Below are 9 crystals that contain calcium with their elastic constant C33, maximum zone-centre phonon frequency without LO shift and elastic constant C13, each calculated with PET-MAD-S 1.6 using UPET.

| crystal | C33 (GPa) | max. phonon at Γ, no LO shift (cm⁻¹) | C13 (GPa) |
|---|---|---|---|
| SrCa2F6 (P-3m1) | 131.0 | 386 | 56.6 |
| Ca3Zr3In2N2 (P-4m2) | 163.1 | 514 | 52.3 |
| CaLiInF6 (P-31c) | 78.2 | 529 | 48.7 |
| Ca2ClF3 (R3m) | 68.9 | 380 | 34.2 |
| CaAl2 (P6/mmm) | 42.9 | 348 | 32.1 |
| CaMgHN (I-4m2) | 111.1 | 1039 | 31.3 |
| Ca2BiCl (P3m1) | 44.9 | 233 | 19.6 |
| Ca2NF (P-3m1) | 180.5 | 530 | 19.1 |
| NaCaLaBr6 (P312) | 33.8 | 180 | 17.8 |

Crystals with a higher maximum zone-centre phonon frequency without LO shift mostly have a higher elastic constant C33 as well, though the trend is not strict. Compare CaLiInF6 and SrCa2F6. The maximum zone-centre phonon frequency without LO shift is higher for CaLiInF6 (529 cm⁻¹ against 386 cm⁻¹), but the elastic constant C33 of CaLiInF6 is lower (78.2 GPa against 131.0 GPa), contrary to the trend. Comparing CaMgHN with Ca3Zr3In2N2 gives a further exception. The maximum zone-centre phonon frequency without LO shift is higher for CaMgHN (1039 cm⁻¹ against 514 cm⁻¹), but the elastic constant C33 of CaMgHN is lower (111.1 GPa against 163.1 GPa). The maximum zone-centre phonon frequency without LO shift of SrCa2F6 (386 cm⁻¹) is close to that of Ca2ClF3 (380 cm⁻¹), yet their elastic constant C33 differs clearly, at 131.0 GPa and 68.9 GPa. In this table, CaMgHN has the highest maximum zone-centre phonon frequency without LO shift, at 1039 cm⁻¹, and NaCaLaBr6 the lowest, at 180 cm⁻¹.